Calculated longitudinal speed of sound, minimum direct gap, effective hole mass and linear thermal expansion coefficient at 300 K for crystals that contain indium

For 16 crystals that contain indium, longitudinal speed of sound, minimum direct gap, effective hole mass and linear thermal expansion coefficient at 300 K were calculated with PBEsol using VASP 6.6.1 and are tabulated below.

```
crystal    structure  longitudinal speed of sound (km/s)  minimum direct gap (eV)  hole mass (mₑ)  linear thermal expansion at 300 K (×10⁻⁶/K)
InCl            Cmcm                               2.702                      1.0            0.30                                        43.70
NaInSe2         R-3m                               3.826                      1.2            0.58                                        19.98
In2CdTe4         I-4                               2.775                      0.8            0.16                                         9.51
In2HgSe4         I-4                               2.805                      0.5            0.15                                         8.99
LiInTe2        I-42d                               2.874                      1.5            0.34                                         7.69
GaInO3      P6_3/mmc                               6.567                      1.8            1.55                                         5.81
GaIn3P4        P-4m2                               5.039                      0.7            0.14                                         4.71
In4AsP3        P-43m                               4.583                      0.3            0.07                                         4.66
InP         wurtzite                               4.786                      0.6            0.14                                         4.24
In4AsP3        I-42m                               4.580                      0.3            0.07                                         4.19
AlInP2           R3m                               5.841                      1.5            0.25                                         3.98
TaInO4          P2/c                               5.798                      3.8            1.98                                         3.90
AlIn2P3         Imm2                               5.442                      1.3            0.22                                         3.86
Al2InSbP2      I-4m2                               5.375                      0.9            0.21                                         3.83
AlIn3N4           Cm                               6.101                      0.4            0.18                                         3.59
Al2InN3        I-4m2                               7.779                      1.7            0.50                                         3.49
```

On the whole, the linear thermal expansion coefficient at 300 K is smaller where the longitudinal speed of sound is higher. GaInO3 is an exception: its longitudinal speed of sound is higher than that of Al2InSbP2 (6.567 km/s against 5.375 km/s), yet its linear thermal expansion coefficient at 300 K is larger (5.81 ×10⁻⁶/K against 3.83 ×10⁻⁶/K). InCl has the largest linear thermal expansion coefficient at 300 K (43.70 ×10⁻⁶/K), Al2InN3 the smallest linear thermal expansion coefficient at 300 K (3.49 ×10⁻⁶/K).